The table lists the minimum optical phonon frequency and volume per atom of 11 crystals that contain zinc. I calculated all values with rigid-ion Morse in LAMMPS 22 Jul 2025.

| crystal | min. optical phonon at Γ (cm⁻¹) | volume per atom (Å³) |
|---|---|---|
| MgZn2O3 (I-4m2) | 139.7 | 11.81 |
| Ti2MnZnO6 (R3) | 142.8 | 10.78 |
| MgZn3O4 (P-4m2) | 112.2 | 11.77 |
| Sc2ZnSiO6 (P-6m2) | −66.1 | 11.16 |
| CaZnO2 (P-6m2) | −166.8 | 14.37 |
| Zn4SiSnO8 (I-4) | 95.3 | 12.38 |
| TiZn2SnO6 (C2/m) | 106.9 | 12.09 |
| MgZr4ZnO10 (Amm2) | −51.7 | 13.77 |
| MgZnO2 (Pmc2_1) | 96.4 | 11.85 |
| Li6ZnO4 (P4_2/nmc) | 149.3 | 9.07 |
| ZnO (wurtzite) | 111.0 | 11.63 |

Where the volume per atom is larger, the minimum optical phonon frequency is mostly lower. TiZn2SnO6 does not follow this: its volume per atom is larger than that of Sc2ZnSiO6 (12.09 Å³ against 11.16 Å³), yet its minimum optical phonon frequency is higher (106.9 cm⁻¹ against −66.1 cm⁻¹). The largest volume per atom in the table belongs to CaZnO2 (14.37 Å³), the smallest to Li6ZnO4 (9.07 Å³).

Where the table shows a negative frequency, I read it as an imaginary one. It tells me that the structure, as built, is not stable.